For 9 crystals of space group P6/mmm, the table gives the elastic constant C11, minimum optical phonon frequency, elastic constant C12 and formation energy. The calculations used MACE-MPA-0 as implemented in MACE.

| crystal | C11 (GPa) | min. optical phonon at Γ (cm⁻¹) | C12 (GPa) | formation energy (eV/atom) |
|---|---|---|---|---|
| Cs2Zn3N2O | 45.4 | -113 | 62 | -0.0540 |
| Li3LaMn2 | 46.7 | 83 | 30 | 0.2484 |
| Cs2Zn3SN2 | 55.2 | -142 | 58 | -0.0994 |
| TlSb2 | 59.6 | 23 | 53 | 0.0556 |
| Ag2Hg | 91.2 | -46 | 71 | 0.1050 |
| NbRh6Ge6 | 267.6 | -103 | 134 | -0.3871 |
| NbCo6Ge6 | 281.8 | -39 | 130 | -0.2238 |
| NbIr6Ge6 | 342.8 | -93 | 187 | -0.1112 |
| CeYIr6B4 | 435.1 | 67 | 145 | -0.6843 |

Of all entries, NbIr6Ge6 has the highest elastic constant C12 (187 GPa). Li3LaMn2 has the lowest (30 GPa). The elastic constant C12 tends to be higher in crystals whose elastic constant C11 is higher. TlSb2 and Cs2Zn3N2O go against this tendency. The elastic constant C11 of TlSb2 is higher (59.6 GPa against 45.4 GPa), yet its elastic constant C12 is lower (53 GPa against 62 GPa). Going down the group, the elastic constant C12 grows step by step: NbCo6Ge6 130 GPa, NbRh6Ge6 134 GPa, NbIr6Ge6 187 GPa. A negative entry in the phonon table marks an imaginary frequency. The corresponding structure is therefore not stable in the form shown. Calculations of this kind do not establish that all these crystals can be made. Some of them exist only on paper.